Computed maximum shift of a host atom and outward shift of the neighbours of selected gallium vacancies in crystals that contain antimony

Calculated values of maximum shift of a host atom and outward shift of the neighbours for 11 gallium vacancies in crystals that contain antimony follow. Method: SevenNet-0. Program: SevenNet 0.13.0.

```
crystal      crystal structure                                                                                         defect  max. shift of a host atom (Å)  mean outward shift of neighbours (Å)
Ga4SbAs2P                   Pm  Ga vacancy (next to 3 As and 1 Sb), −2.4% biaxial strain in the (001) plane, cell of 31 atoms                          0.381                                -0.341
Ga5SbAs4                   R3m                                                     Ga vacancy (site 3 of 5), cell of 29 atoms                          0.352                                -0.333
CaGa2Sb2                  R-3m                                                                   Ga vacancy, cell of 34 atoms                          0.522                                -0.262
AlGa3InSb5                 R3m                                                     Ga vacancy (site 2 of 3), cell of 29 atoms                          0.361                                -0.260
AlGa2SbAs2                  Cm                                                     Ga vacancy (site 2 of 4), cell of 23 atoms                          0.363                                -0.259
AlGa5Sb6                  C222                                                     Ga vacancy (site 3 of 3), cell of 23 atoms                          0.248                                -0.235
Al3GaSb3As                 R3m                                                                   Ga vacancy, cell of 31 atoms                          0.306                                -0.217
GaInSb2                    R3m                                                                   Ga vacancy, cell of 27 atoms                          0.316                                -0.201
Ga4In2Sb5As                 Pm                                                     Ga vacancy (site 2 of 4), cell of 23 atoms                          0.327                                -0.200
Ga2SbAs                    R3m                                           Ga vacancy (next to 3 As and 1 Sb), cell of 27 atoms                          0.328                                -0.182
GaIn3Sb3As                Pmm2                                                                   Ga vacancy, cell of 31 atoms                          0.277                                -0.160
```

Range of the maximum shift of a host atom: from 0.248 Å for the Ga vacancy in AlGa5Sb6 to 0.522 Å for the Ga vacancy in CaGa2Sb2. Where the outward shift of the neighbours is larger, the maximum shift of a host atom is usually smaller.

Compare the Ga vacancy in Ga2SbAs and the Ga vacancy in AlGa5Sb6: outward shift of the neighbours -0.182 Å against -0.235 Å, maximum shift of a host atom 0.328 Å against 0.248 Å. Despite the larger outward shift of the neighbours, the Ga vacancy in Ga2SbAs has the larger maximum shift of a host atom. The Ga vacancy in CaGa2Sb2 and the Ga vacancy in AlGa3InSb5 have nearly the same outward shift of the neighbours (-0.262 Å and -0.260 Å) but clearly different maximum shift of a host atom (0.522 Å and 0.361 Å).